For 8 crystals of space group Fd-3m, the refractive index and lattice parameter a were obtained from PBEsol calculations in the unnamed code and are collected in the following table.

| crystal | long-wavelength refractive index | a (Å) |
|---|---|---|
| Y2Ti2O7 | 2.44 | 10.05 |
| GeO2 | 1.55 | 7.95 |
| TiO2 | 1.79 | 8.33 |
| Si3N4 | 2.30 | 7.74 |
| Lu2Zr2O7 | 2.22 | 10.35 |
| Lu2Hf2O7 | 2.17 | 10.32 |
| Ge3N4 | 2.63 | 8.23 |
| ScInN2 | 3.03 | 9.12 |

No consistent trend linking the lattice parameter a to the refractive index can be identified from the values listed. The highest refractive index in the table is found for ScInN2 (3.03), and the lowest for GeO2 (1.55).